# Silver vacancies: calculated density of states near the Fermi level and outward shift of the neighbours

Below are 21 silver vacancies with their density of states near the Fermi level and outward shift of the neighbours, as calculated using VASP with r2SCAN.

| crystal | crystal structure | defect | DOS within 0.4 eV of the Fermi level (states/eV per atom) | mean outward shift of neighbours (Å) |
|---|---|---|---|---|
| InAg3 | P-3m1 | Ag vacancy (next to 12 Ag), cell of 35 atoms | 0.277 | -0.034 |
| CaAg | Cmcm | Ag vacancy, cell of 23 atoms | 0.548 | 0.004 |
| SrAg2Ge2 | I4/mmm | Ag vacancy, cell of 24 atoms | 0.345 | -0.028 |
| Li2AgSn | Heusler | Ag vacancy, cell of 31 atoms | 0.308 | -0.041 |
| MgZnAg6 | P4/mmm | Ag vacancy (next to 8 Ag and 4 Zn), cell of 31 atoms | 0.281 | -0.057 |
| Cu3Ag | Cu3Au type | Ag vacancy, cell of 31 atoms | 0.294 | -0.076 |
| LiAlAg2 | Heusler | Ag vacancy, cell of 31 atoms | 0.276 | -0.076 |
| Al2AgPd | Heusler | Ag vacancy, cell of 31 atoms | 0.205 | -0.144 |
| NaAg2 | cubic Laves | Ag vacancy, cell of 23 atoms | 0.270 | -0.009 |
| YAg | CsCl type | Ag vacancy, cell of 31 atoms | 0.734 | -0.027 |
| ScAg | CsCl type | Ag vacancy, cell of 31 atoms | 0.855 | -0.058 |
| Ag12Sn3Sb | Pmm2 | Ag vacancy (site 5 of 8), cell of 31 atoms | 0.275 | -0.035 |
| InAg9AuSn | P4mm | Ag vacancy (next to 8 Ag and 4 Au), cell of 23 atoms | 0.299 | -0.049 |
| Li3Ag | Fm-3m | Ag vacancy, cell of 31 atoms | 0.342 | -0.040 |
| Li2InAg | F-43m | Ag vacancy, cell of 31 atoms | 0.322 | -0.058 |
| AlAg | Pm | Ag vacancy (site 4 of 4), cell of 31 atoms | 0.304 | -0.049 |
| CdAg | CsCl type | Ag vacancy, cell of 31 atoms | 0.279 | -0.112 |
| Ta2Al5Ag | P4/mmm | Ag vacancy, cell of 31 atoms | 0.525 | -0.055 |
| SrAg2 | Imma | Ag vacancy, cell of 23 atoms | 0.390 | 0.004 |
| Ag | R-3m | Ag vacancy (site 2 of 2), cell of 26 atoms | 0.248 | -0.032 |
| Ag5Pb2O6 | P-31m | Ag vacancy (3-fold site), cell of 25 atoms | 0.072 | 0.082 |

At the top of the density of states near the Fermi level range sits the Ag vacancy in ScAg with 0.855 states/eV per atom. At the bottom is the Ag vacancy in Ag5Pb2O6 with 0.072 states/eV per atom. No clear relation between density of states near the Fermi level and outward shift of the neighbours shows up in this table.